Computed defect formation energy, outward shift of the neighbours and maximum shift of a host atom for a set of point defects in crystals that contain niobium

Listed below are 14 point defects in crystals that contain niobium with their defect formation energy, outward shift of the neighbours and maximum shift of a host atom, as obtained from r2SCAN+D3(BJ) calculations in VASP.

| crystal | crystal structure | defect | defect formation energy (eV) | mean outward shift of neighbours (Å) | max. shift of a host atom (Å) |
|---|---|---|---|---|---|
| NbW3Se8 | Pmm2 | Se vacancy (site 2 of 4), cell of 23 atoms | 2.978 | -0.19 | 0.3 |
| NbW3SeS7 | P3m1 | S vacancy (site 3 of 7), cell of 35 atoms | 3.721 | -0.03 | 0.1 |
| NbSnSe4 | P-3m1 | Sn vacancy, cell of 23 atoms | 4.279 | -0.03 | 0.0 |
| NbMoSe4 | P-6m2 | Se vacancy (next to 3 Mo), cell of 23 atoms | 3.510 | -0.02 | 0.1 |
| NbW2MoS8 | P3m1 | S vacancy (site 5 of 8), cell of 35 atoms | 3.431 | 0.00 | 0.1 |
| Nb2WMoSe8 | Pmm2 | Nb vacancy (site 1 of 2), cell of 23 atoms | 5.304 | 0.05 | 0.5 |
| NbWSe3S | P3m1 | Nb vacancy, cell of 23 atoms | 5.031 | 0.06 | 0.2 |
| TaNbPdS6 | Cm | S vacancy (site 1 of 6), cell of 26 atoms | 2.809 | 0.13 | 0.3 |
| NbWS4 | Pmma | W vacancy, cell of 23 atoms | 4.825 | 0.14 | 0.7 |
| NbW3Te8 | Pm | Te vacancy (site 8 of 8), cell of 23 atoms | 2.082 | 0.15 | 0.2 |
| NbWSe2S2 | P-6m2 | S vacancy, cell of 23 atoms | 2.787 | 0.16 | 0.4 |
| NbWSe4 | P-6m2 | Se vacancy (next to 3 Nb), cell of 23 atoms | 2.488 | 0.18 | 0.4 |
| NbSe2 | P-6m2 | Se vacancy (site 3 of 4), cell of 35 atoms | 2.493 | 0.27 | 0.7 |
| NbGaSe2S2 | Pm | S vacancy (2-fold site), cell of 23 atoms | 1.295 | 0.59 | 0.8 |

The outward shift of the neighbours ranges from -0.19 Å for the Se vacancy in NbW3Se8 to 0.59 Å for the S vacancy in NbGaSe2S2. A tendency is seen for the maximum shift of a host atom to be larger where the outward shift of the neighbours is larger.

One deviation is found for the S vacancy in NbW2MoS8 and the Se vacancy in NbW3Se8. The outward shift of the neighbours is 0.00 Å for the S vacancy in NbW2MoS8 and -0.19 Å for the Se vacancy in NbW3Se8, while the maximum shift of a host atom is 0.1 Å and 0.3 Å, so the maximum shift of a host atom of the S vacancy in NbW2MoS8 is smaller despite its larger outward shift of the neighbours. An additional exception is observed when the Te vacancy in NbW3Te8 is compared with the Nb vacancy in Nb2WMoSe8. The outward shift of the neighbours of the Te vacancy in NbW3Te8 is larger (0.15 Å against 0.05 Å), whereas its maximum shift of a host atom (0.2 Å) is smaller than that of the Nb vacancy in Nb2WMoSe8 (0.5 Å).

Neutral defects are considered, with energies referenced to the pure elements for the atoms exchanged.